# Crystals that contain gold: heat capacity at 300 K and density of states near the Fermi level

The table listed the heat capacity at 300 K and density of states near the Fermi level of 9 crystals that contain gold, calculated with PBEsol in Quantum ESPRESSO. Mean atomic masses were taken from the composition given by each formula and were not part of the calculated results.

```
crystal     structure  isobaric heat capacity at 300 K (J/(K·mol of atoms))  mean atomic mass (u)  DOS within 0.2 eV of the Fermi level (states/eV per atom)
Zr3Au           Pm-3n                                                 25.07                   118                                                        1.1
TiAlAu2       Heusler                                                 24.89                   117                                                        0.6
HfAu2          I4/mmm                                                 25.19                   191                                                        0.5
ScAlAu2       Heusler                                                 24.90                   116                                                        0.4
Cu2Au     cubic Laves                                                 25.00                   108                                                        0.3
ZrInAu2       Heusler                                                 25.30                   150                                                        0.3
In2Au    antifluorite                                                 25.50                   142                                                        0.3
ZnNiAu2        P4/mmm                                                 25.12                   130                                                        0.3
BeAu        CsCl type                                                 23.60                   103                                                        0.2
```

- No crystal in the table exceeded In2Au in heat capacity at 300 K, which came to 25.50 J/(K·mol of atoms), and none fell below BeAu, at 23.60 J/(K·mol of atoms).
- A higher mean atomic mass mostly went together with a higher heat capacity at 300 K.
- An exception was TiAlAu2: its mean atomic mass of 117 u was higher than the 108 u of Cu2Au, yet its heat capacity at 300 K, 24.89 J/(K·mol of atoms), was lower than that of Cu2Au, 25.00 J/(K·mol of atoms).